Below are the band gaps of 7 crystals of space group Pmmn, as calculated using revTPSS in VASP. All structures were first relaxed at the PBEsol level. The mean atomic mass is not a calculated result: it follows directly from the chemical formula.

| crystal | band gap (eV) | mean atomic mass (u) |
|---|---|---|
| ZrHfS4 | 0.792 | 66 |
| Ta2O5 | 2.247 | 63 |
| ZrHfO4 | 4.341 | 56 |
| HfSnS4 | 1.018 | 71 |
| Ag3Sn | 0.000 | 111 |
| Zr2CN | 0.000 | 52 |
| HfTiS4 | 0.551 | 59 |

The band gap shows no clear dependence on the mean atomic mass in these results.